**Properties of crystals of space group P-3m1: mean nearest-neighbour distance and formation energy**

This table contains mean nearest-neighbour distance and formation energy of 16 crystals of space group P-3m1, computed at the r2SCAN level with VASP 6.6.1.

```
crystal     mean nearest-neighbour distance (Å)  formation energy (eV/atom)
La2Al3BiO9                                2.041                      −3.209
Ba3Ta2ZnO9                                2.168                      −3.143
Hf2MoN3                                   2.205                      −1.412
CsRbZrF6                                  2.237                      −3.698
Zr2MoN3                                   2.238                      −1.388
Hf2SeN2                                   2.277                      −1.958
Li6Br3N                                   2.341                      −1.312
Zr8Mo4CN3                                 2.449                      −0.634
Cu5AuSn6                                  2.617                      −0.022
IrRu                                      2.641                      −0.020
IrRu6                                     2.642                      −0.016
ZnSn2Se3                                  2.858                      −0.410
Mg3Sb2                                    2.879                      −0.481
MgScAu6                                   2.911                      −0.509
La2Te2S                                   3.108                      −1.890
LaY2Cd3                                   3.225                      −0.391
```

Crystals with a higher formation energy mostly have a larger mean nearest-neighbour distance as well. Not all crystals follow this pattern. For Cu5AuSn6, the formation energy is −0.022 eV/atom and thus higher than the −1.890 eV/atom of La2Te2S, while the mean nearest-neighbour distance of Cu5AuSn6 (2.617 Å) is smaller than that of La2Te2S (3.108 Å). At the top of the range in formation energy stands IrRu6 with −0.016 eV/atom. At the bottom stands CsRbZrF6 with −3.698 eV/atom.

Calculations of this kind do not establish that every one of these crystals can be made. Some of them exist only on paper.